This table covers 14 selenium-doped crystals. For each crystal it gives the distance to the site's neighbours, change in volume per atom and substitution energy. The values come from calculations with r2SCAN, run in the unnamed code.

| crystal | crystal structure | defect | mean distance to neighbours (Å) | change in volume (%) | substitution energy (eV) |
|---|---|---|---|---|---|
| ZnAl2O4 | spinel | Se-doped, cell of 56 atoms | 2.1641 | 2.095 | 10.886 |
| YGaO3 | Pnma | Se-doped, cell of 40 atoms | 2.4767 | 4.584 | 6.149 |
| Ge3N4 | P6_3/m | Se-doped, cell of 42 atoms | 1.9858 | 0.749 | 5.654 |
| CdSiAs2 | I-42d | Se-doped, cell of 32 atoms | 2.6149 | 0.884 | 0.589 |
| GaAs | Pa-3 | Se-doped, cell of 32 atoms | 2.5944 | 1.008 | 0.177 |
| BaZn2P2 | I4/mmm | Se-doped, cell of 25 atoms | 2.6501 | 1.091 | −0.287 |
| PbS | rock salt | Se-doped, cell of 32 atoms | 3.0387 | 0.658 | 0.075 |
| TaSnS2 | P6_3/mmc | Se-doped, cell of 32 atoms | 2.5788 | 0.769 | 0.602 |
| AuSnSb | P2_13 | Se-doped, cell of 24 atoms | 2.7610 | −0.585 | −0.357 |
| MgWO4 | P2/c | Se-doped, cell of 24 atoms | 2.2906 | 11.813 | 5.500 |
| AlCuO2 | P6_3/mmc | Se-doped, cell of 32 atoms | 2.1151 | 5.343 | 11.093 |
| La2CuO4 | I4/mmm | Se-doped, cell of 35 atoms | 2.7429 | 4.099 | 5.665 |
| AlIn5N6 | P3m1 | Se-doped, cell of 36 atoms | 2.5877 | 4.194 | 0.751 |
| ZrN | rock salt | Se-doped, cell of 54 atoms | 2.5486 | 2.484 | 4.350 |

As a rule, a higher substitution energy goes with a smaller distance to the site's neighbours in this table. Compare Se-doped La2CuO4 with Se-doped TaSnS2. The substitution energy is higher for Se-doped La2CuO4 (5.665 eV against 0.602 eV). The distance to the site's neighbours is larger for Se-doped La2CuO4 (2.7429 Å against 2.5788 Å). This runs against the tendency. Compare Se-doped Ge3N4 with Se-doped La2CuO4. Their substitution energy is close, at 5.654 eV and 5.665 eV. Their distance to the site's neighbours is clearly different, at 1.9858 Å and 2.7429 Å. The 5 crystals that contain oxygen have a mean substitution energy of 7.859 eV. The remaining crystals have a mean of 1.284 eV. Se-doped AlCuO2 has the highest substitution energy in the table, at 11.093 eV. Se-doped AuSnSb has the lowest, at −0.357 eV. We consider neutral defects only. Each energy assumes that atoms are exchanged with the pure elements.